### Point defects in crystals that contain zinc: calculated maximum gap near the Fermi level and defect formation energy

We calculated the maximum gap near the Fermi level and defect formation energy for 12 point defects in crystals that contain zinc and collected the results in the table below. The method was PBE, and the program was GPAW.

<table>
<tr><th>crystal</th><th>crystal structure</th><th>defect</th><th>max. gap near the Fermi level (eV)</th><th>defect formation energy (eV)</th></tr>
<tr><td>KZnP</td><td>P6_3/mmc</td><td>K vacancy, −1% biaxial strain in the (0001) plane, cell of 23 atoms</td><td>1.073</td><td>1.62</td></tr>
<tr><td>ZnHgTeSe</td><td>R3m</td><td>Hg interstitial, cell of 29 atoms</td><td>0.551</td><td>1.17</td></tr>
<tr><td>Zn4CdHgTe6</td><td>P3m1</td><td>Hg-on-Te antisite (site 1 of 6), cell of 36 atoms</td><td>0.210</td><td>2.73</td></tr>
<tr><td>MgZnO2</td><td>Pmn2_1</td><td>Mg vacancy, cell of 31 atoms</td><td>2.005</td><td>8.12</td></tr>
<tr><td>Mg3ZnO4</td><td>R-3m</td><td>Mg vacancy (site 2 of 2), cell of 31 atoms</td><td>3.129</td><td>7.98</td></tr>
<tr><td>Zn4TeSe3</td><td>P-43m</td><td>Te vacancy, cell of 31 atoms</td><td>1.279</td><td>2.94</td></tr>
<tr><td>Mg2ZnO3</td><td>Immm</td><td>O vacancy (site 2 of 2), cell of 29 atoms</td><td>2.114</td><td>5.43</td></tr>
<tr><td>Zn6SeS5</td><td>P3m1</td><td>Se interstitial, cell of 37 atoms</td><td>0.920</td><td>2.68</td></tr>
<tr><td>Zn2SeS</td><td>P3m1</td><td>S vacancy (site 3 of 3), cell of 35 atoms</td><td>1.394</td><td>3.56</td></tr>
<tr><td>ZnSnP2</td><td>P-4m2</td><td>Zn-on-Sn antisite, cell of 32 atoms</td><td>0.427</td><td>1.04</td></tr>
<tr><td>Zn2TeSe</td><td>P3m1</td><td>Te vacancy (site 2 of 3), cell of 35 atoms</td><td>0.693</td><td>2.77</td></tr>
<tr><td>MgZn4O5</td><td>R3m</td><td>O vacancy (site 4 of 5), cell of 29 atoms</td><td>1.157</td><td>3.70</td></tr>
</table>

Looking down the maximum gap near the Fermi level column, we found the largest value for the Mg vacancy in Mg3ZnO4 (3.129 eV) and the smallest for the Hg-on-Te antisite in Zn4CdHgTe6 (0.210 eV). The defect formation energy and the maximum gap near the Fermi level tended to move together. Crystals whose defect formation energy was higher mostly had a maximum gap near the Fermi level that was larger. The trend breaks for the Hg-on-Te antisite in Zn4CdHgTe6 and the K vacancy in KZnP. Although the defect formation energy of the Hg-on-Te antisite in Zn4CdHgTe6 is higher (2.73 eV, compared with 1.62 eV for the K vacancy in KZnP), the maximum gap near the Fermi level of the Hg-on-Te antisite in Zn4CdHgTe6 is smaller (0.210 eV, compared with 1.073 eV). The 4 crystals that contain oxygen had a mean maximum gap near the Fermi level of 2.101 eV. For the other crystals the mean was 0.818 eV. We kept every defect neutral, and we calculated the defect energies for atoms exchanged with the pure elements.